### Crystals of space group Cm that contain nitrogen and their density and mean nearest-neighbour distance

Listed here are 16 crystals of space group Cm that contain nitrogen with their density and mean nearest-neighbour distance, calculated with PET-OMat-S in UPET 0.3.1. Mean atomic masses are taken from the formulas, not from the calculations.

| crystal | density (g/cm³) | mean nearest-neighbour distance (Å) | mean atomic mass (u) |
|---|---|---|---|
| Hf5P3CN | 10.581 | 2.3333 | 101.14 |
| W2MoN3 | 13.593 | 2.1791 | 84.28 |
| CrW2N3 | 13.126 | 2.1193 | 76.95 |
| Ga3In3As2N4 | 6.003 | 2.1222 | 63.29 |
| Zr3HfTi2N4 | 7.411 | 2.1715 | 60.39 |
| Al2In6PN7 | 5.757 | 2.0952 | 54.49 |
| NbN | 7.285 | 2.1415 | 53.46 |
| Y3Sc2In3N8 | 6.339 | 2.3287 | 50.82 |
| ScGaInN3 | 5.356 | 2.0322 | 45.25 |
| YSc2AlIn2N6 | 4.838 | 2.0621 | 43.29 |
| YAl3In2N6 | 4.974 | 1.9751 | 40.29 |
| Sc2AlInN4 | 5.352 | 2.1704 | 35.97 |
| Al3Ga5N8 | 4.964 | 1.9269 | 33.85 |
| Al6AsN5 | 3.460 | 1.9442 | 25.57 |
| NaLiSi4N6 | 3.011 | 1.8054 | 18.86 |
| Al2B3N5 | 2.916 | 1.5627 | 15.64 |

The largest mean nearest-neighbour distance in the table is that of Hf5P3CN, 2.3333 Å. The smallest is that of Al2B3N5, 1.5627 Å. The mean nearest-neighbour distance tends to be larger in crystals whose density is higher. The tendency does not hold for CrW2N3 and Y3Sc2In3N8. Although the density of CrW2N3 is higher (13.126 g/cm³ against 6.339 g/cm³), its mean nearest-neighbour distance is smaller (2.1193 Å against 2.3287 Å).